### Results for crystals that contain titanium: maximum zone-centre phonon frequency without LO shift, mean nearest-neighbour distance and minimum optical phonon frequency

I computed the maximum zone-centre phonon frequency without LO shift, mean nearest-neighbour distance and minimum optical phonon frequency for 14 crystals that contain titanium with r2SCAN+D3(BJ), using the unnamed code, and collect the results in the following table. I obtained the mean atomic mass from the formula of each crystal, not from the calculations.

```
crystal            max. phonon at Γ, no LO shift (cm⁻¹)  mean atomic mass (u)  mean nearest-neighbour distance (Å)  min. optical phonon at Γ (cm⁻¹)
TiO2 (P6_222)                                    996.35                 26.62                                1.806                            −49.1
Ti3SeS5 (R3)                                     373.23                 42.54                                2.425                             98.9
TiSiO4 (Cmmm)                                    883.63                 23.32                                1.816                            130.8
Ti2AlCuO6 (R3)                                   735.84                 28.23                                1.895                             89.8
TiCd2SiO6 (Fm-3m)                                929.57                 39.68                                1.950                           −278.6
La2MgTiO6 (R-3)                                  740.15                 44.60                                2.049                            −26.8
TiO2 (R3m)                                       761.12                 26.62                                1.992                           −262.9
Ba2TiSiO6 (Fm-3m)                                724.22                 44.66                                2.048                            128.5
BaSrTi2O6 (P4mm)                                 775.20                 41.67                                2.078                            −82.5
TiO2 (P4_2/mnm)                                  820.98                 26.62                                1.945                             87.0
TiAlRu2 (P4/mmm)                                 378.14                 69.25                                2.603                            161.9
HfTiTe6 (Pm)                                     256.41                123.99                                2.842                             35.3
HfTiSe6 (Pm)                                     333.34                 87.52                                2.493                             36.7
ZrTiSe2S2 (P3m1)                                 346.21                 60.19                                2.535                             29.3
```

The maximum zone-centre phonon frequency without LO shift is highest for TiO2 (P6_222), with 996.35 cm⁻¹, and lowest for HfTiTe6, with 256.41 cm⁻¹. The maximum zone-centre phonon frequency without LO shift and the mean atomic mass tend to move in opposite directions: where the maximum zone-centre phonon frequency without LO shift is higher, the mean atomic mass is mostly lower.

Not every pair follows this. For TiCd2SiO6 the maximum zone-centre phonon frequency without LO shift is 929.57 cm⁻¹ and for TiO2 (R3m) it is 761.12 cm⁻¹, so TiCd2SiO6 has the higher maximum zone-centre phonon frequency without LO shift, yet the mean atomic mass of TiCd2SiO6, 39.68 u, is higher than that of TiO2 (R3m), 26.62 u. The 9 crystals that contain oxygen have a mean maximum zone-centre phonon frequency without LO shift of 818.56 cm⁻¹. For the others the mean is 337.47 cm⁻¹.

Where the table gives a negative phonon frequency, the frequency is in fact imaginary. I take this to mean that the structure cannot be stable in this form.